Calculated shear modulus and maximum zone-centre phonon frequency without LO shift of crystals that contain bismuth

The following table brings together 16 crystals that contain bismuth, with shear modulus and maximum zone-centre phonon frequency without LO shift for each, as calculated with MACE-MPA-0 in the program MACE 0.3.16.

```json
[
  {"crystal": "KSn2BiO6", "structure": "C2/m", "shear modulus (GPa)": 27.5, "max. phonon at Γ, no LO shift (cm⁻¹)": 694.11},
  {"crystal": "HfNiBi2O6", "structure": "R3", "shear modulus (GPa)": 49.0, "max. phonon at Γ, no LO shift (cm⁻¹)": 659.18},
  {"crystal": "Ba2FeBiO6", "structure": "Fm-3m", "shear modulus (GPa)": 63.4, "max. phonon at Γ, no LO shift (cm⁻¹)": 613.60},
  {"crystal": "AgPt2BiO4", "structure": "I4/mmm", "shear modulus (GPa)": 39.0, "max. phonon at Γ, no LO shift (cm⁻¹)": 579.14},
  {"crystal": "ScRu2BiO6", "structure": "R3", "shear modulus (GPa)": 37.4, "max. phonon at Γ, no LO shift (cm⁻¹)": 495.33},
  {"crystal": "Ca8Bi3SbO2", "structure": "Amm2", "shear modulus (GPa)": 31.7, "max. phonon at Γ, no LO shift (cm⁻¹)": 324.44},
  {"crystal": "AlGa2Bi3", "structure": "I-4m2", "shear modulus (GPa)": 17.7, "max. phonon at Γ, no LO shift (cm⁻¹)": 252.30},
  {"crystal": "AlGaBi2", "structure": "P3m1", "shear modulus (GPa)": 17.0, "max. phonon at Γ, no LO shift (cm⁻¹)": 241.74},
  {"crystal": "CaLiBi", "structure": "half-Heusler", "shear modulus (GPa)": 13.6, "max. phonon at Γ, no LO shift (cm⁻¹)": 234.22},
  {"crystal": "In2Ni3Bi2", "structure": "C2/m", "shear modulus (GPa)": 26.6, "max. phonon at Γ, no LO shift (cm⁻¹)": 178.20},
  {"crystal": "NaYBi", "structure": "I4/mmm", "shear modulus (GPa)": 23.3, "max. phonon at Γ, no LO shift (cm⁻¹)": 176.47},
  {"crystal": "Cr3Fe3Bi2", "structure": "P-6m2", "shear modulus (GPa)": 19.2, "max. phonon at Γ, no LO shift (cm⁻¹)": 171.31},
  {"crystal": "NiPdBi2", "structure": "P-3m1", "shear modulus (GPa)": 30.2, "max. phonon at Γ, no LO shift (cm⁻¹)": 161.32},
  {"crystal": "AgSnBi", "structure": "R-3m", "shear modulus (GPa)": 7.5, "max. phonon at Γ, no LO shift (cm⁻¹)": 139.79},
  {"crystal": "SmYAu2Bi4", "structure": "P4mm", "shear modulus (GPa)": 17.4, "max. phonon at Γ, no LO shift (cm⁻¹)": 114.68},
  {"crystal": "Ba3LaBi2", "structure": "Immm", "shear modulus (GPa)": 13.9, "max. phonon at Γ, no LO shift (cm⁻¹)": 83.62}
]
```

As a rule, crystals with a higher maximum zone-centre phonon frequency without LO shift here also have a higher shear modulus, though the pattern is not without exceptions. Not every crystal follows suit. Although AlGa2Bi3 exceeds NiPdBi2 in maximum zone-centre phonon frequency without LO shift, with 252.30 cm⁻¹ against 161.32 cm⁻¹, its shear modulus of 17.7 GPa is lower than that of NiPdBi2, which is 30.2 GPa. Also at odds with the trend are KSn2BiO6 and AgPt2BiO4. The maximum zone-centre phonon frequency without LO shift of KSn2BiO6 is higher (694.11 cm⁻¹ against 579.14 cm⁻¹ for AgPt2BiO4), and yet AgPt2BiO4 shows a shear modulus of 39.0 GPa while that of KSn2BiO6 is 27.5 GPa, so it is KSn2BiO6 whose shear modulus is lower. The 6 crystals in the table that contain oxygen have a mean shear modulus of 41.3 GPa, compared with 18.6 GPa for the rest.